### Computed mean nearest-neighbour distance, maximum zone-centre phonon frequency without LO shift and density, crystals that contain ruthenium

Calculated values of mean nearest-neighbour distance, maximum zone-centre phonon frequency without LO shift and density follow for 7 crystals that contain ruthenium. Method: SevenNet-l3i5. Program: SevenNet 0.13.0. Unlike the other columns, mean atomic mass follows from the formula alone.

```
crystal    structure  mean nearest-neighbour distance (Å)  mean atomic mass (u)  max. phonon at Γ, no LO shift (cm⁻¹)  density (g/cm³)
CdNi2Ru      Heusler                               2.6180                 82.72                                 196.4             9.94
Ru2SiGe       P4/mmm                               2.5846                 75.71                                 254.8             9.46
AgRu3Si2      P6/mmm                               2.5350                 77.88                                 432.3             8.16
TiTa2RuO8       P2/m                               1.9864                 53.24                                 716.0             7.68
VRuCN           P3m1                               2.0319                 44.51                                 726.2             7.60
SrCaRu2O6      I-42m                               2.1038                 42.58                                 560.6             5.81
Ca2TiRuO6       I4/m                               2.0567                 32.51                                 770.3             4.66
```

Of the crystals listed, Ca2TiRuO6 has the highest maximum zone-centre phonon frequency without LO shift (770.3 cm⁻¹). The lowest belongs to CdNi2Ru (196.4 cm⁻¹). On the whole, the maximum zone-centre phonon frequency without LO shift is lower where the density is higher.

TiTa2RuO8 goes against this. Its density is higher than that of SrCaRu2O6 (7.68 g/cm³ against 5.81 g/cm³), yet its maximum zone-centre phonon frequency without LO shift is higher (716.0 cm⁻¹ against 560.6 cm⁻¹). Taking the 3 crystals that contain oxygen, the maximum zone-centre phonon frequency without LO shift averages 682.3 cm⁻¹, against 402.4 cm⁻¹ for the remainder.